Using PBE in VASP, the surface energy and band gap were calculated for 10 films that contain lithium, and the results are tabulated below.

| crystal | crystal structure | film | surface energy (J/m²) | band gap (eV) |
|---|---|---|---|---|
| Li3YBi2(10-10) | P-3m1 | 16.1 Å | 0.795 | 0.000 |
| LiCdAs(110) | half-Heusler | 6.7 Å | 0.489 | 0.545 |
| Li3In(110) | Fm-3m | 9.4 Å | 0.637 | 0.000 |
| Li2CrO3(010) | Cc | 8.4 Å | 0.824 | 0.150 |
| Li2F(11-20) | CdI2 type | 4.3 Å | 0.459 | 0.000 |
| LiCu3(100) | I4/mmm | 3.6 Å | 1.026 | 0.000 |
| LiI(110) | rock salt | 8.5 Å | 0.136 | 3.801 |
| LiAl3(100) | I4/mmm | 6.1 Å | 0.902 | 0.000 |
| LiAlO2(11-20) | R-3m | 5.7 Å | 1.870 | 3.505 |
| LiIn2(0001) | CdI2 type | 7.2 Å | 0.543 | 0.000 |

The highest surface energy belongs to LiAlO2(11-20) and the lowest surface energy to LiI(110). The surface energy does not follow the band gap in any clear way here.